Calculated density and volume per atom of crystals of space group R3m

Listed are 10 crystals of space group R3m with their density and volume per atom, as calculated by PBEsol in GPAW. The column of mean atomic mass is derived from the chemical formula alone.

\begin{tabular}{lrrr}
\hline
crystal & mean atomic mass (u) & density (g/cm³) & volume per atom (Å³) \\
\hline
Si4GeC5 & 24.50 & 3.79 & 10.7 \\
VSi2B & 29.48 & 4.00 & 12.2 \\
B2SbN & 39.35 & 5.57 & 11.7 \\
Ca4Si5Ge3 & 43.22 & 3.18 & 22.6 \\
AlBSbN & 43.39 & 5.01 & 14.4 \\
Sc2TeSeO & 62.50 & 5.47 & 19.0 \\
ZnCoTe2 & 94.88 & 6.31 & 25.0 \\
SiGe2Pb & 95.14 & 6.07 & 26.0 \\
CdHgTeS & 118.16 & 6.67 & 29.4 \\
In2BiSb & 140.09 & 6.48 & 35.9 \\
\hline
\end{tabular}

Crystals with a higher mean atomic mass tend to have a larger volume per atom as well, though not without exceptions. An exception is seen for B2SbN and VSi2B: B2SbN has the higher mean atomic mass of the two (39.35 u against 29.48 u), yet its volume per atom is smaller (11.7 Å³ against 12.2 Å³). Of the crystals listed, In2BiSb has the largest volume per atom, at 35.9 Å³, and Si4GeC5 the smallest, at 10.7 Å³.